## Crystals that contain silicon: maximum zone-centre phonon frequency without LO shift, bulk modulus and formation energy

In VASP, with PBE, the maximum zone-centre phonon frequency without LO shift, bulk modulus and formation energy were calculated for 15 crystals that contain silicon, and the table reports the results.

```
crystal,structure,"max. phonon at Γ, no LO shift (cm⁻¹)",bulk modulus (GPa),formation energy (eV/atom)
HgSiBiN,P3m1,782,50.54,0.484
Si2GeSnC2,P3m1,748,105.52,0.399
WSiC2,R3m,765,220.55,0.277
SiSn,Pmma,384,53.69,0.162
CaLi2Si,P4/mmm,410,28.84,-0.002
TiSiC2,P6_3mc,782,177.79,-0.135
NiSi,CsCl type,215,171.90,-0.283
VNi2Si,Pmm2,329,197.81,-0.324
PtRuSiGe,P2_1,333,189.37,-0.378
NiRuSiGe,P2_1,364,176.64,-0.421
Ti4Si3Ge,P2/m,379,125.73,-0.506
Co3IrSi4,R3,421,225.55,-0.588
Hf3Si3N8,R3,897,155.36,-1.148
Zn4SiSnO8,F-43m,722,156.84,-1.632
SnSiO4,Cmmm,807,221.63,-1.995
```

The highest maximum zone-centre phonon frequency without LO shift in the table belongs to Hf3Si3N8 (897 cm⁻¹), the lowest to NiSi (215 cm⁻¹). For these crystals, knowing the formation energy says little about the maximum zone-centre phonon frequency without LO shift. Of the entries, 3 contain nickel, and their mean maximum zone-centre phonon frequency without LO shift is 303 cm⁻¹, compared with 619 cm⁻¹ for the remaining crystals.